For 12 point defects in crystals that contain silicon, the density of states near the Fermi level and substitution energy were calculated in the unnamed plane-wave code at the r2SCAN level and are listed in the table.

| crystal | crystal structure | defect | DOS within 0.4 eV of the Fermi level (states/eV per atom) | substitution energy (eV) |
|---|---|---|---|---|
| Si5C | C2/m | P-doped, cell of 36 atoms | 0.088 | -1.22 |
| TaSiC2 | P3m1 | N-doped, cell of 48 atoms | 0.145 | -1.00 |
| TiWSiGe | Pmm2 | Mo-doped, cell of 32 atoms | 0.420 | -0.49 |
| Ni2Si3 | P6_3/mmc | Co-doped, cell of 30 atoms | 0.278 | 0.13 |
| Ta2Si | I4/mcm | Ni-doped, cell of 24 atoms | 0.525 | 0.38 |
| Ti5Si3 | P6_3/mcm | Hf-doped, cell of 48 atoms | 0.640 | 0.69 |
| LaRhSi | P2_13 | Ga-doped, cell of 24 atoms | 0.493 | 0.84 |
| HfTi7Si8 | Pm | V-doped, cell of 32 atoms | 0.380 | 0.86 |
| SiSn | Cm | B-doped, cell of 32 atoms | 0.108 | 0.95 |
| HfNi2Si2 | I4/mmm | Mn-doped, cell of 25 atoms | 0.508 | 1.07 |
| MnAl2Si | P6_3/mmc | Sn-doped, cell of 32 atoms | 0.410 | 1.32 |
| CoNiSi2 | Pmc2_1 | Sn-doped, cell of 32 atoms | 0.303 | 1.61 |

The density of states near the Fermi level is highest for Hf-doped Ti5Si3 and lowest for P-doped Si5C, with values of 0.640 states/eV per atom and 0.088 states/eV per atom. Knowing the density of states near the Fermi level of a crystal in this table says little about its substitution energy. The 3 crystals that contain titanium have a mean density of states near the Fermi level of 0.480 states/eV per atom, the others one of 0.318 states/eV per atom.

Only neutral defects are considered. Their energies assume atoms are exchanged with the pure elements.